## Calculated defect formation energy and outward shift of the neighbours of point defects in crystals that contain platinum

For 9 point defects in crystals that contain platinum, the table shows defect formation energy and outward shift of the neighbours. These are results of PET-OMat-S calculations run in UPET.

| crystal | crystal structure | defect | defect formation energy (eV) | mean outward shift of neighbours (Å) |
|---|---|---|---|---|
| AlPt3 | I4/mcm | Pt vacancy (site 1 of 2), cell of 31 atoms | 1.60 | -0.06 |
| Nb2FePtSn2 | I-42d | Nb-on-Fe antisite, cell of 24 atoms | 3.23 | 0.11 |
| TiPtSi2 | Pm | Si vacancy (site 1 of 8), cell of 31 atoms | 1.73 | 0.00 |
| CdPt3 | Cu3Au type | Cd vacancy, cell of 31 atoms | 1.06 | -0.09 |
| Al4Ni3Pt | P4/mmm | Pt-on-Al antisite (13-fold site), cell of 32 atoms | 0.71 | 0.06 |
| MnPt3 | Cu3Au type | Pt-on-Mn antisite, cell of 32 atoms | 2.07 | 0.02 |
| Ni2Pt | CdI2 type | Pt-on-Ni antisite, cell of 27 atoms | -0.24 | 0.04 |
| PtRu2 | Immm | Pt-on-Ru antisite, cell of 27 atoms | -0.10 | 0.03 |
| AuPt7 | Fm-3m | Au vacancy, cell of 31 atoms | 0.30 | -0.08 |

There is no clear relation between the defect formation energy and the outward shift of the neighbours in this table.

All defects are taken as neutral, with energies referred to the pure elements as the source and sink of atoms.